## Table of gap between filled and empty levels, distance to the site's neighbours and maximum atomic spin moment for point defects in crystals that contain oxygen

Below are 8 point defects in crystals that contain oxygen. The gap between filled and empty levels, distance to the site's neighbours and maximum atomic spin moment in the table come from r2SCAN calculations run in the unnamed code.

| crystal | crystal structure | defect | gap between filled and empty levels (eV) | mean distance to neighbours (Å) | max. spin moment of an atom (μB) |
|---|---|---|---|---|---|
| ZrO2 | rutile | N-doped, cell of 24 atoms | 1.452 | 2.1703 | 0.66 |
| AlAgO2 | Pna2_1 | Zn-doped, cell of 32 atoms | 0.000 | 1.9406 | 0.11 |
| La2Ti2O7 | Fd-3m | V-doped, cell of 44 atoms | 0.720 | 1.9697 | 0.81 |
| TiNiO3 | R-3 | 12.5% Fe | 0.366 | 2.0820 | 3.49 |
| SrWO4 | I4_1/a | P-doped, cell of 24 atoms | 0.807 | 2.2539 | 0.33 |
| MgO | rock salt | 12.5% Nb | 0.622 | 2.2245 | 1.69 |
| HfO2 | P4_2/nmc | 12.5% Co | 1.000 | 1.8459 | 3.18 |
| LaAlO3 | R-3c | 25% Ru | 0.314 | 2.0327 | 0.67 |

The distance to the site's neighbours ranges from 1.8459 Å for HfO2 with 12.5% Co up to 2.2539 Å for P-doped SrWO4. The distance to the site's neighbours does not follow the gap between filled and empty levels in any clear way across these crystals.